# Calculated entropy at 298 K and band gap for crystals that contain lithium

Below are entropy at 298 K and band gap for 6 crystals that contain lithium. Every value comes from PBE calculations done in Quantum ESPRESSO.

| crystal | structure | entropy at 298 K (J/(K·mol of atoms)) | band gap (eV) |
|---|---|---|---|
| Li2O | antifluorite | 13 | 4.99 |
| LiF | rock salt | 19 | 8.91 |
| Li2S | antifluorite | 20 | 3.39 |
| Li2Se | antifluorite | 26 | 2.98 |
| NaLiS | half-Heusler | 29 | 3.08 |
| Li2Te | antifluorite | 30 | 2.50 |

Range of entropy at 298 K: from 13 J/(K·mol of atoms) for Li2O up to 30 J/(K·mol of atoms) for Li2Te. Set side by side, band gap and entropy at 298 K mostly run against each other, a larger band gap going with a lower entropy at 298 K. An exception is LiF against Li2O. Its band gap is larger (8.91 eV against 4.99 eV), yet its entropy at 298 K is higher (19 J/(K·mol of atoms) against 13 J/(K·mol of atoms)). As the varied element moves down its group (Li2O 13 J/(K·mol of atoms), Li2S 20 J/(K·mol of atoms), Li2Se 26 J/(K·mol of atoms), Li2Te 30 J/(K·mol of atoms)), the entropy at 298 K grows at each step.